For 20 crystals of space group R3m I give here the mean nearest-neighbour distance and formation energy. The values come from my own calculations with PET-MAD-S 1.6, run in UPET. Of the quantities listed, only the mean atomic mass is not a calculated value, because it is given by the formula.

```
crystal,mean nearest-neighbour distance (Å),mean atomic mass (u),formation energy (eV/atom)
Ga2SbN,2.147,68.80,0.124
NbSiC2,1.957,36.25,-0.019
Al3In2Sb4N,2.497,81.16,-0.044
In2PN,2.268,68.66,-0.070
Ti2MoSi2C5,1.940,30.79,-0.127
Hg2TeS,2.638,140.21,-0.177
InBAsN,1.833,53.64,-0.188
CdHgAsBr,2.637,116.96,-0.343
Cd3Pt2Sn,2.739,141.02,-0.371
HgCdTe2,2.838,142.05,-0.397
Ga3In2P5,2.406,59.37,-0.427
Al3GaSbAs3,2.498,62.15,-0.462
AlGaIn2N4,1.989,47.80,-0.529
AlGa4P5,2.360,46.07,-0.566
GaAl3As4,2.457,56.29,-0.572
Zn5TeSe2S2,2.402,67.66,-0.835
CaScTlN2,2.272,63.49,-0.962
LaCuAsCl,2.365,78.21,-0.999
Al4AsN3,1.955,28.11,-1.059
Sc4GaN5,2.053,31.96,-1.599
```

The mean nearest-neighbour distance ranges from 1.833 Å for InBAsN to 2.838 Å for HgCdTe2. A higher mean atomic mass mostly goes with a larger mean nearest-neighbour distance in this table. The tendency does not hold for Ga2SbN and GaAl3As4: with 68.80 u the mean atomic mass of Ga2SbN is higher than the 56.29 u of GaAl3As4, while the mean nearest-neighbour distance of Ga2SbN, 2.147 Å, is smaller than that of GaAl3As4, 2.457 Å. Likewise, LaCuAsCl runs against the tendency when set beside Al3GaSbAs3: its mean atomic mass is higher (78.21 u against 62.15 u), while its mean nearest-neighbour distance is smaller (2.365 Å against 2.498 Å).

Calculations of this kind do not show whether all of these crystals can be made, and some of them exist only on paper.